### Crystals of two elements compared by density, volume per atom and minimum direct gap

We calculated the density, volume per atom and minimum direct gap of 11 crystals of two elements with WC. The calculations used SIESTA. The table gives the results. Mean atomic masses are taken from the formula alone.

```
crystal  structure  density (g/cm³)  mean atomic mass (u)  volume per atom (Å³)  minimum direct gap (eV)
HfO2        Pca2_1            10.61                    70                  11.0                    4.499
MgS         P6_3mc             2.02                    28                  23.1                    3.281
SrO       P6_3/mmc             4.31                    52                  20.0                    2.658
Nb2O5         Cmmm             4.55                    38                  13.8                    2.098
Al4C3         R-3m             2.93                    21                  11.6                    1.918
GeS2        P3_121             3.33                    46                  22.7                    1.589
Si9Sn          I-4             2.87                    37                  21.5                    1.101
WO3         P4/ncc             7.15                    58                  13.5                    0.993
In2O3         R-3c             7.07                    56                  13.0                    0.977
HfSe2       P2_1/c             8.25                   112                  22.6                    0.944
FeAs2         Pnnm             7.57                    69                  15.0                    0.402
```

The mean atomic mass largely follows the density. Crystals with a higher density mostly show a higher mean atomic mass. Compare HfO2 with HfSe2. The density of HfO2 is higher, at 10.61 g/cm³ against 8.25 g/cm³. But its mean atomic mass is lower, at 70 u against 112 u. The volume per atom of HfSe2 is 22.6 Å³, compared with 11.0 Å³ for HfO2. This outweighs the heavier atoms of HfSe2, so HfSe2 is the less dense of the two. The highest density in the table belongs to HfO2 (10.61 g/cm³). The lowest density belongs to MgS (2.02 g/cm³).